# Calculated distance to the site's neighbours, change in volume per atom and maximum gap near the Fermi level for point defects in crystals that contain gallium

The table below lists distance to the site's neighbours, change in volume per atom and maximum gap near the Fermi level for 9 point defects in crystals that contain gallium, all calculated with PBE+D3(BJ) in GPAW.

| crystal | crystal structure | defect | mean distance to neighbours (Å) | change in volume (%) | max. gap near the Fermi level (eV) |
|---|---|---|---|---|---|
| Ga2SeS | P3m1 | Si-doped, cell of 32 atoms | 2.270 | -0.2 | 0.8 |
| Ga4In4Se7S | P3m1 | 25% Zn | 2.410 | -2.6 | 0.3 |
| GaInSe2 | P-3m1 | 12.5% Fe, −1.2% biaxial strain in the (0001) plane | 2.434 | -1.0 | 0.2 |
| Al2Ga5InSe8 | P3m1 | 4.17% Cl | 2.563 | 0.0 | 0.7 |
| Ga3InTe2S2 | P3m1 | I-doped, cell of 32 atoms | 2.795 | -0.1 | 0.3 |
| GaIn3TeSe3 | P3m1 | I-doped, cell of 32 atoms | 2.839 | 0.4 | 0.4 |
| Ga2TeSe | Cm | I-doped, cell of 36 atoms | 2.849 | 0.4 | 0.8 |
| Ga2In2TeSe3 | P3m1 | I-doped, cell of 32 atoms | 2.961 | 1.8 | 0.3 |
| GaIn3Te2Se2 | P3m1 | 12.5% I | 2.975 | 0.7 | 0.3 |

On the whole, crystals with a larger distance to the site's neighbours also have a larger change in volume per atom, though not every pair follows this. Ga4In4Se7S with 25% Zn and Si-doped Ga2SeS don't fit this. The distance to the site's neighbours of Ga4In4Se7S with 25% Zn is larger (2.410 Å vs. 2.270 Å), but its change in volume per atom of -2.6 % is smaller than the -0.2 % of Si-doped Ga2SeS.